### Calculated minimum direct gap and electron affinity of films that contain aluminium

Calculations with PBE+D3(BJ) in GPAW supply the minimum direct gap and electron affinity of the 9 films that contain aluminium shown below. Before these calculations, the structures were relaxed with a different method, PBEsol.

| crystal | crystal structure | film | minimum direct gap (eV) | electron affinity (eV) |
|---|---|---|---|---|
| AlSb(110) | zinc blende | 13.1 Å | 1.286 | 4.00 |
| Al4AsP3(010) | Cm | 7.8 Å | 1.519 | 4.37 |
| AlGaO3(11-20) | R3c | 9.8 Å | 2.319 | 4.74 |
| Al5AsP4(100) | I-4 | 17.4 Å | 1.050 | 4.62 |
| Al2PN(11-20) | R3m | 8.6 Å | 0.976 | 4.29 |
| Al2TeC(11-20) | R3m | 12.7 Å | 0.544 | 4.02 |
| AlN(110) | rock salt | 8.6 Å | 1.051 | 3.49 |
| AlGa2N3(010) | Imm2 | 14.2 Å | 2.279 | 3.68 |
| AlGaInP3(010) | Imm2 | 5.9 Å | 0.790 | 4.92 |

The values of minimum direct gap lie between 0.544 eV, found for Al2TeC(11-20), and 2.319 eV, found for AlGaO3(11-20). Comparison of the minimum direct gap with the electron affinity reveals no consistent tendency in either direction.